We now look at 8 crystals of space group R-3c that contain oxygen. Their minimum optical phonon frequency, effective hole mass and maximum zone-centre phonon frequency without LO shift, as given below, come from PBEsol calculations carried out in Quantum ESPRESSO 7.5.

| crystal | min. optical phonon at Γ (cm⁻¹) | hole mass (mₑ) | max. phonon at Γ, no LO shift (cm⁻¹) |
|---|---|---|---|
| AlBO3 | 313.2 | 1.3 | 1250.04 |
| ScBO3 | 177.0 | 1.6 | 1214.04 |
| Ga2O3 | 152.4 | 1.4 | 672.76 |
| ZnCO3 | 145.6 | 1.7 | 1405.49 |
| LiNO3 | 132.6 | 3.5 | 1390.46 |
| CaCO3 | 99.2 | 2.5 | 1431.55 |
| CdCO3 | 86.8 | 1.6 | 1388.74 |
| ScAlO3 | -203.4 | 0.9 | 755.29 |

There is a general tendency for the maximum zone-centre phonon frequency without LO shift to be higher in crystals whose effective hole mass is larger. Compare ScBO3 with AlBO3. Although the effective hole mass of ScBO3 (1.6 mₑ) is larger than that of AlBO3 (1.3 mₑ), the maximum zone-centre phonon frequency without LO shift of ScBO3 (1214.04 cm⁻¹) is lower than that of AlBO3 (1250.04 cm⁻¹). Among these crystals, LiNO3 has the largest effective hole mass, at 3.5 mₑ, and ScAlO3 the smallest effective hole mass, at 0.9 mₑ. When reading the phonon table, keep in mind that a negative frequency is the usual way of writing an imaginary one. An imaginary frequency indicates that the structure, in this form, is not stable.